The table covers 9 crystals of two elements. Their longitudinal speed of sound and shear modulus were not measured but calculated, using GAM as implemented in VASP 6.6.1.

| crystal | structure | longitudinal speed of sound (km/s) | shear modulus (GPa) |
|---|---|---|---|
| SnO2 | I-42d | 2.777 | 7.58 |
| GeO2 | I-42d | 4.101 | 20.49 |
| Sc2Se3 | C2/m | 4.344 | 23.50 |
| GaP | rock salt | 4.831 | 31.61 |
| ScP | rock salt | 7.136 | 61.37 |
| HfIr | P4/mmm | 4.097 | 74.71 |
| TiP | rock salt | 7.242 | 77.87 |
| CO2 | I-42d | 10.289 | 135.04 |
| VIr | P4/mmm | 5.531 | 142.46 |

In most pairs of crystals, the one with the higher longitudinal speed of sound also had the higher shear modulus. An example that did not follow was Sc2Se3 against HfIr. The longitudinal speed of sound was 4.344 km/s for Sc2Se3 and 4.097 km/s for HfIr, yet the shear modulus of Sc2Se3 (23.50 GPa) was lower than that of HfIr (74.71 GPa). The highest shear modulus in the table belonged to VIr (142.46 GPa), the lowest to SnO2 (7.58 GPa). The longitudinal speed of sound was about the same for GeO2 (4.101 km/s) and HfIr (4.097 km/s), while the shear modulus was not: 20.49 GPa for GeO2, 74.71 GPa for HfIr.